# Computed minimum direct gaps for crystals that contain sulfur

Below are minimum direct gaps of 8 crystals that contain sulfur. The values come from rSCAN calculations run in VASP. The crystal structures used here had been relaxed with r2SCAN. The mean atomic mass column comes from the chemical formula, not from the calculations.

```
crystal  structure  mean atomic mass (u)  minimum direct gap (eV)
ZnPbTeS        R3m                 108.1                      1.6
Ba2S3       I4_1md                  74.2                      1.9
CsLiS     P6_3/mmc                  57.3                      2.7
Zn2BeS3       P3m1                  39.3                      3.4
CuSbS2        Pnma                  62.4                      1.0
ZrSO        P4/nmm                  46.4                      1.2
TaNbS5        Pmm2                  62.0                      1.2
MoSnS4         I-4                  57.1                      0.3
```

Within these crystals, mean atomic mass says little about minimum direct gap.